## Calculated distance to the site's neighbours and change in volume per atom of point defects in crystals that contain tantalum

Here we look at 13 point defects in crystals that contain tantalum. For each one, the distance to the site's neighbours and change in volume per atom were calculated with LDA, using VASP 6.6.1.

```
crystal     crystal structure                                          defect  mean distance to neighbours (Å)  change in volume (%)
Ba2TaFeO6              P4/mmm                                         16.7% H                             1.99                -1.901
Ta2O5                    Cmmm                      Sn-doped, cell of 28 atoms                             2.04                 1.085
TaNb2VO10                  Pm                                           10% N                             1.98                 0.500
TaMoSi3Ge                P4mm                                        8.33% Zn                             2.65                 0.581
TaNbC2                   R-3m                      Hf-doped, cell of 28 atoms                             2.24                 0.625
TiTa3C3                   R3m                      Nb-doped, cell of 28 atoms                             2.23                 0.027
Ta2Nb2AsP3                 C2                       W-doped, cell of 32 atoms                             2.51                -0.558
TaNbVN3                  P3m1                       C-doped, cell of 24 atoms                             2.14                 0.408
TaNb3N4                  Pmm2                                        16.7% Sb                             2.35                 2.838
TaWTe4                  P-6m2  25% Br, −3% biaxial strain in the (0001) plane                             2.66                -2.623
TaNb5Sb6                   Cm                                        16.7% Si                             2.59                -3.369
Li2TaNbO6                  R3                       W-doped, cell of 40 atoms                             1.93                -0.076
TaVC2                    R-3m                      Ti-doped, cell of 28 atoms                             2.15                -0.885
```

The largest distance to the site's neighbours in this table is that of TaWTe4 with 25% Br, 2.66 Å, while the smallest is that of W-doped Li2TaNbO6, 1.93 Å. For these crystals, the distance to the site's neighbours and the change in volume per atom do not appear to be related in any clear way. Although TaMoSi3Ge with 8.33% Zn and TaWTe4 with 25% Br are almost level in distance to the site's neighbours (2.65 Å against 2.66 Å), the change in volume per atom of TaMoSi3Ge with 8.33% Zn is 0.581 % and that of TaWTe4 with 25% Br is -2.623 %.